### Table of mean nearest-neighbour distance, maximum zone-centre phonon frequency without LO shift and minimum optical phonon frequency for crystals that contain nickel

This table holds calculated values, not measured ones: the mean nearest-neighbour distance, maximum zone-centre phonon frequency without LO shift and minimum optical phonon frequency of 6 crystals that contain nickel, obtained with r2SCAN in GPAW.

| crystal | structure | mean nearest-neighbour distance (Å) | max. phonon at Γ, no LO shift (cm⁻¹) | min. optical phonon at Γ (cm⁻¹) |
|---|---|---|---|---|
| NiP2 | C2/c | 2.1965 | 470.47 | 120 |
| Al2Ni | antifluorite | 2.4440 | 318.49 | 280 |
| ZnNi | P4/mmm | 2.4862 | 260.50 | 224 |
| NiSe | NiAs type | 2.4870 | 215.13 | 99 |
| NiMo | P4/mmm | 2.6215 | 241.96 | 181 |
| In2Ni | antifluorite | 2.6663 | 179.93 | 140 |

Of all the crystals here, In2Ni has the largest mean nearest-neighbour distance (2.6663 Å), while NiP2 has the smallest (2.1965 Å). Crystals with a larger mean nearest-neighbour distance mostly have a lower maximum zone-centre phonon frequency without LO shift. NiMo and NiSe go against this: with 2.6215 Å against 2.4870 Å, NiMo has the larger mean nearest-neighbour distance, while its maximum zone-centre phonon frequency without LO shift (241.96 cm⁻¹) is higher than that of NiSe (215.13 cm⁻¹).